**Calculated density, volume per atom and minimum direct gap of crystals of two elements**

Calculations with PBEsol+D3(BJ)-ATM, performed in the unnamed plane-wave code, provide the density, volume per atom and minimum direct gap of the 10 crystals of two elements gathered in the following table. The mean atomic mass simply reflects the formula of each crystal and is not a calculated result.

<table>
<tr><th>crystal</th><th>structure</th><th>mean atomic mass (u)</th><th>density (g/cm³)</th><th>volume per atom (Å³)</th><th>minimum direct gap (eV)</th></tr>
<tr><td>MgH2</td><td>rutile</td><td>8.8</td><td>1.494</td><td>9.8</td><td>4.5</td></tr>
<tr><td>BeS</td><td>zinc blende</td><td>20.5</td><td>2.464</td><td>13.8</td><td>5.6</td></tr>
<tr><td>MgCl2</td><td>rutile</td><td>31.7</td><td>2.507</td><td>21.0</td><td>4.7</td></tr>
<tr><td>MgS</td><td>rock salt</td><td>28.2</td><td>2.777</td><td>16.9</td><td>3.9</td></tr>
<tr><td>AlAs</td><td>zinc blende</td><td>51.0</td><td>3.795</td><td>22.3</td><td>2.1</td></tr>
<tr><td>MgBr2</td><td>rutile</td><td>61.4</td><td>4.013</td><td>25.4</td><td>3.2</td></tr>
<tr><td>AlSb</td><td>zinc blende</td><td>74.4</td><td>4.352</td><td>28.4</td><td>1.7</td></tr>
<tr><td>SiGe3</td><td>R3m</td><td>61.5</td><td>4.745</td><td>21.5</td><td>0.4</td></tr>
<tr><td>MoSe2</td><td>P6_3/mmc</td><td>84.6</td><td>7.490</td><td>18.8</td><td>1.5</td></tr>
<tr><td>WSe2</td><td>P6_3/mmc</td><td>113.9</td><td>10.011</td><td>18.9</td><td>1.7</td></tr>
</table>

On the whole, the mean atomic mass is higher where the density is higher, although the trend is not strict. Among the departures from this tendency is MgS. Its density of 2.777 g/cm³ exceeds the 2.507 g/cm³ of MgCl2, whereas its mean atomic mass (28.2 u) is lower than the 31.7 u found for MgCl2.

Although the atoms of MgCl2 are heavier, it is the less dense of the two because they take up more room, with a volume per atom of 21.0 Å³ against 16.9 Å³ for MgS. Since density is the mean atomic mass divided by the volume per atom, this larger volume accounts for the result. The highest density in the table belongs to WSe2 (10.011 g/cm³), and the lowest to MgH2 (1.494 g/cm³).